### Computed change in volume per atom and gap between filled and empty levels in a set of point defects in crystals that contain magnesium

This table holds calculated change in volume per atom and gap between filled and empty levels for 8 point defects in crystals that contain magnesium. The method was PBEsol, and the unnamed program.

<table>
<tr><th>crystal</th><th>crystal structure</th><th>defect</th><th>change in volume (%)</th><th>gap between filled and empty levels (eV)</th></tr>
<tr><td>MgZn6CdO8</td><td>Cm</td><td>F-doped, cell of 32 atoms</td><td>2.1</td><td>0.00</td></tr>
<tr><td>Mg2Si2AsP3</td><td>C2</td><td>Bi-doped, cell of 64 atoms</td><td>0.9</td><td>0.97</td></tr>
<tr><td>MgAl2O4</td><td>Cmcm</td><td>2.5% S</td><td>2.7</td><td>4.41</td></tr>
<tr><td>Mg2SeS</td><td>R3m</td><td>Br-doped, cell of 32 atoms</td><td>1.6</td><td>0.00</td></tr>
<tr><td>Mg2Ge</td><td>antifluorite</td><td>Ga-doped, cell of 48 atoms</td><td>-0.4</td><td>0.00</td></tr>
<tr><td>MgTe</td><td>wurtzite</td><td>Ti-doped, cell of 48 atoms</td><td>-0.1</td><td>0.58</td></tr>
<tr><td>MgTiGeO5</td><td>Amm2</td><td>Au-doped, cell of 48 atoms</td><td>1.9</td><td>0.30</td></tr>
<tr><td>MgZnCd2S4</td><td>Pm</td><td>6.25% Cl</td><td>1.8</td><td>0.00</td></tr>
</table>

No clear connection between the change in volume per atom and the gap between filled and empty levels is apparent in these data.